# Computed ionisation energy, electron affinity and band gap for a set of sheets that contain gallium

Using GPAW at the MS2 level, we calculated the ionisation energy, electron affinity and band gap of 7 sheets that contain gallium. The results are tabulated below. The geometries used here were obtained from an earlier relaxation with PBE+D3(BJ).

```
crystal                 form  ionisation energy (eV)  electron affinity (eV)  band gap (eV)
GaSe            single layer                    6.09                   3.606          2.484
GaS       parallel, S over S                    6.28                   3.851          2.432
GaSBr               2 layers                    6.65                   4.869          1.785
Ga3Te2Se            2 layers                    5.22                   3.690          1.533
Ga2TeSe             2 layers                    5.21                   3.801          1.412
GaInSeS             4 layers                    5.80                   4.623          1.179
GaTe                2 layers                    5.08                   4.081          1.003
```

The band gap and the ionisation energy broadly move together: crystals with a larger band gap mostly show a higher ionisation energy. GaSe and GaSBr go against this tendency. GaSe has the larger band gap (2.484 eV against 1.785 eV), yet its ionisation energy is lower (6.09 eV against 6.65 eV). The mean ionisation energy is 5.17 eV among the 3 crystals that contain tellurium and 6.21 eV among the rest.